Crystals that contain copper and their computed elastic constant C33, volume per atom and bulk modulus

The values of elastic constant C33, volume per atom and bulk modulus below were calculated, not measured. They cover 9 crystals that contain copper and were obtained with CHGNet 0.3.0 in the chgnet package.

```
crystal            C33 (GPa)  volume per atom (Å³)  bulk modulus (GPa)
Co3CuPd4O8 (R-3m)        328                  10.9               160.2
CoCu3Pd4O8 (R-3m)        370                  11.4               145.1
CdCuO2 (P4/mmm)          182                  11.8               136.9
CuAu (P4/mmm)            137                  15.0               135.6
SrCuO2 (P4/mmm)          131                  13.6               105.1
Ni3Cu2SbO8 (R-3m)        173                  10.9               104.6
CaCuO2 (P4/mmm)          131                  12.0               103.0
CaCu5 (P6/mmm)           140                  15.1                85.8
ZnCu2GeS4 (I-42m)         77                  19.0                67.5
```

For the bulk modulus, ZnCu2GeS4 marks the low end of the table and Co3CuPd4O8 the high end. Sorting by the bulk modulus roughly sorts the crystals by the elastic constant C33 as well, in the same direction. One exception involves SrCuO2 and CaCu5. Of the two, SrCuO2 has the higher bulk modulus, 105.1 GPa to 85.8 GPa. Its elastic constant C33, at 131 GPa, is lower than the 140 GPa of CaCu5. The 6 crystals that contain oxygen have a mean bulk modulus of 125.8 GPa. The others average 96.3 GPa.